The table below covers 14 crystals of three elements. Its columns give the densities of states near the Fermi level. None of these values was measured. They come from TPSS calculations in VASP 6.6.1. The geometry of each crystal was relaxed earlier, using PBEsol. No calculation is behind the mean atomic mass. You can read it off the formula.

```json
[
  {"crystal": "Co2GeP", "structure": "P-6m2", "DOS within 0.2 eV of the Fermi level (states/eV per atom)": 0.6, "mean atomic mass (u)": 55.37},
  {"crystal": "GePb5C4", "structure": "P3m1", "DOS within 0.2 eV of the Fermi level (states/eV per atom)": 0.2, "mean atomic mass (u)": 115.67},
  {"crystal": "CdNi3O4", "structure": "Pm-3m", "DOS within 0.2 eV of the Fermi level (states/eV per atom)": 0.2, "mean atomic mass (u)": 44.06},
  {"crystal": "HfTiSi2", "structure": "Pmmm", "DOS within 0.2 eV of the Fermi level (states/eV per atom)": 0.5, "mean atomic mass (u)": 70.63},
  {"crystal": "HfAlAu2", "structure": "Heusler", "DOS within 0.2 eV of the Fermi level (states/eV per atom)": 0.3, "mean atomic mass (u)": 149.85},
  {"crystal": "CuPtMo6", "structure": "Pm-3", "DOS within 0.2 eV of the Fermi level (states/eV per atom)": 0.8, "mean atomic mass (u)": 104.29},
  {"crystal": "Zr3Cu4Si2", "structure": "P-62m", "DOS within 0.2 eV of the Fermi level (states/eV per atom)": 0.4, "mean atomic mass (u)": 64.89},
  {"crystal": "TiCo4Mo", "structure": "F-43m", "DOS within 0.2 eV of the Fermi level (states/eV per atom)": 1.7, "mean atomic mass (u)": 63.26},
  {"crystal": "TaNbAl6", "structure": "P4/mmm", "DOS within 0.2 eV of the Fermi level (states/eV per atom)": 0.1, "mean atomic mass (u)": 54.47},
  {"crystal": "TiPdSi2", "structure": "P2_1/m", "DOS within 0.2 eV of the Fermi level (states/eV per atom)": 0.3, "mean atomic mass (u)": 52.61},
  {"crystal": "ZrTi3Si4", "structure": "Pmmm", "DOS within 0.2 eV of the Fermi level (states/eV per atom)": 0.6, "mean atomic mass (u)": 43.40},
  {"crystal": "BaNbO3", "structure": "cubic perovskite", "DOS within 0.2 eV of the Fermi level (states/eV per atom)": 0.2, "mean atomic mass (u)": 55.65},
  {"crystal": "SiGe6Sn3", "structure": "R3m", "DOS within 0.2 eV of the Fermi level (states/eV per atom)": 0.0, "mean atomic mass (u)": 82.00},
  {"crystal": "Ge2Pb5C3", "structure": "R3m", "DOS within 0.2 eV of the Fermi level (states/eV per atom)": 0.3, "mean atomic mass (u)": 121.73}
]
```

The highest density of states near the Fermi level belongs to TiCo4Mo (1.7 states/eV per atom). The lowest density of states near the Fermi level belongs to SiGe6Sn3 (0.0 states/eV per atom). In this table, the density of states near the Fermi level and the mean atomic mass show no clear relation. The mean density of states near the Fermi level is 0.8 states/eV per atom for the 4 crystals that contain titanium. It is 0.3 states/eV per atom for all the others.